Young's modulus, mean nearest-neighbour distance and elastic constant C11 of crystals that contain calcium

The values in the following table are the Young's modulus, mean nearest-neighbour distance and elastic constant C11 of 9 crystals that contain calcium. I obtained them from PBE calculations carried out in VASP.

| crystal | structure | Young's modulus (GPa) | mean nearest-neighbour distance (Å) | C11 (GPa) |
|---|---|---|---|---|
| CaHg | CsCl type | 50.8 | 3.2923 | 54.45 |
| CaPbTe2 | P4/mmm | 56.0 | 3.2439 | 67.67 |
| Ca3GeS | Pm-3m | 65.2 | 2.8484 | 103.78 |
| CaZrS3 | R32 | 66.5 | 2.6186 | 96.06 |
| CaGe2 | R-3m | 78.7 | 2.7292 | 95.55 |
| CaCd2P2 | P-3m1 | 86.6 | 2.7126 | 115.05 |
| Ca2RuH6 | Fm-3m | 99.6 | 1.9001 | 122.98 |
| CaBe2CS | P3m1 | 165.3 | 2.0318 | 192.06 |
| CaO | rock salt | 180.3 | 2.4196 | 202.93 |

I find the highest Young's modulus for CaO and the lowest for CaHg, at 180.3 GPa and 50.8 GPa respectively. Where one crystal has a higher elastic constant C11 than another, its Young's modulus is usually higher too. The Young's modulus of Ca3GeS is lower than that of CaGe2 (65.2 GPa against 78.7 GPa), even though Ca3GeS has the higher elastic constant C11 (103.78 GPa against 95.55 GPa).